In this section we look at 7 crystals that contain lutetium, whose mean nearest-neighbour distances were calculated with TPSS in VASP and are given in the table below. The mean atomic mass in the table is not a result of the calculations but follows directly from the formula.

| crystal | structure | mean atomic mass (u) | mean nearest-neighbour distance (Å) |
|---|---|---|---|
| Lu2InN3 | P-3m1 | 84 | 2.3153 |
| LaLuO3 | P3m1 | 72 | 2.2772 |
| LuYO3 | cubic perovskite | 62 | 2.2396 |
| LaLuAl2O6 | P4/mmm | 46 | 1.9950 |
| LuYSi2O7 | C2 | 39 | 1.7409 |
| LuYB4C4 | P4/m | 36 | 1.7372 |
| LuH3O3 | P6_3 | 32 | 1.1639 |

The mean nearest-neighbour distance ranges from 1.1639 Å for LuH3O3 up to 2.3153 Å for Lu2InN3. For every crystal in the table, its place in the ranking by mean nearest-neighbour distance matches its place in the ranking by mean atomic mass.